The table lists the minimum direct gaps of 6 crystals that contain selenium, calculated with v2-sregTM in VASP. Before these calculations, each structure was relaxed with r2SCAN+D3(BJ). The mean atomic mass requires no calculation beyond the formula.

```
crystal,structure,mean atomic mass (u),minimum direct gap (eV)
GaSe,R-3m,74.3,1.221
MoSe2,P6_3/mmc,84.6,1.409
GeSn3Se8,P-3m1,88.4,0.644
ZrSn3Se8,P-3m1,89.9,0.396
Sc2Sb2Te3Se3,Pm,95.3,0.516
HfSn3Se8,P-3m1,97.2,0.465
```

A larger minimum direct gap mostly goes with a lower mean atomic mass in this table. One case against the trend: for MoSe2 the minimum direct gap is 1.409 eV and the mean atomic mass is 84.6 u, for GaSe the minimum direct gap is 1.221 eV and the mean atomic mass is 74.3 u. The larger minimum direct gap here comes with the higher mean atomic mass. Averaged over the 3 crystals that contain tin, the minimum direct gap is 0.502 eV. Averaged over the others, it is 1.049 eV. ZrSn3Se8 sits at the bottom in minimum direct gap with 0.396 eV. MoSe2 sits at the top with 1.409 eV.